This table gives calculated Fermi velocity, density of states near the Fermi level and lattice parameter a of 12 crystals of the CsCl type. The calculations were done with r2SCAN+rVV10 in VASP. Mean atomic mass follows from the formula alone and is not a result of the calculations.

| crystal | mean Fermi velocity (×10⁵ m/s) | DOS within 0.2 eV of the Fermi level (states/eV per atom) | mean atomic mass (u) | a (Å) |
|---|---|---|---|---|
| HfRu | 8.0 | 0.18 | 139.8 | 3.218 |
| PbTe | 6.0 | 0.54 | 167.4 | 3.954 |
| ZrPt | 6.0 | 0.91 | 143.2 | 3.335 |
| TaPt | 4.6 | 1.30 | 188.0 | 3.224 |
| NbPt | 4.6 | 1.44 | 144.0 | 3.227 |
| YCd | 4.3 | 0.85 | 100.7 | 3.720 |
| HgCl | 3.9 | 0.88 | 118.0 | 3.578 |
| CoNi | 3.6 | 1.14 | 58.8 | 2.789 |
| FePd | 3.5 | 1.09 | 81.1 | 3.030 |
| NbRu | 3.5 | 1.55 | 97.0 | 3.165 |
| FeNi | 3.2 | 1.27 | 57.3 | 2.830 |
| VPt | 3.2 | 1.25 | 123.0 | 3.107 |

No crystal in the table exceeds the lattice parameter a of PbTe, 3.954 Å, and none falls below that of CoNi, 2.789 Å. Crystals with larger lattice parameters a mostly have higher mean atomic masses as well. Compare YCd and TaPt. With 3.720 Å, the lattice parameter a of YCd is larger than the 3.224 Å of TaPt, yet its mean atomic mass, 100.7 u, is lower than 188.0 u. A further case is HgCl against HfRu. Although HgCl has the larger lattice parameter a (3.578 Å versus 3.218 Å), its mean atomic mass is lower, at 118.0 u compared with 139.8 u for HfRu. No steady trend in lattice parameter a appears down the group: VPt 3.107 Å, NbPt 3.227 Å, TaPt 3.224 Å.